The table below lists the minimum direct gap and mean nearest-neighbour distance of 11 crystals that contain oxygen. All values were calculated with PBEsol in VASP.

```
crystal,structure,minimum direct gap (eV),mean nearest-neighbour distance (Å)
TiSn3O8,Pmmm,0.939,2.1430
TaGaN2O,C2/m,1.209,1.9326
BaW2O6,C2/m,1.253,1.9933
Na2ScInO4,P-3m1,1.260,2.1231
YTaGe2O6,Fm-3m,1.323,2.1708
Mg2ScNbO6,P4/mmm,1.694,2.0667
K3Cr2AgO8,P-3m1,2.135,1.9175
BaHf2SnO6,P4/mmm,3.144,2.2262
LaLuSc2O6,Pm,3.344,2.1176
Zr4HfO10,I4/mmm,3.422,2.1881
Y2Si2O7,P2_1/c,4.999,1.7462
```

The mean nearest-neighbour distance and the minimum direct gap did not appear to be related in any clear way. The largest minimum direct gap in the table was found for Y2Si2O7, at 4.999 eV, while the smallest minimum direct gap was that of TiSn3O8, at 0.939 eV. With a mean nearest-neighbour distance of 2.1708 Å, YTaGe2O6 was almost level with Zr4HfO10, which had 2.1881 Å. The minimum direct gap of the two, however, was 1.323 eV and 3.422 eV, a clear difference.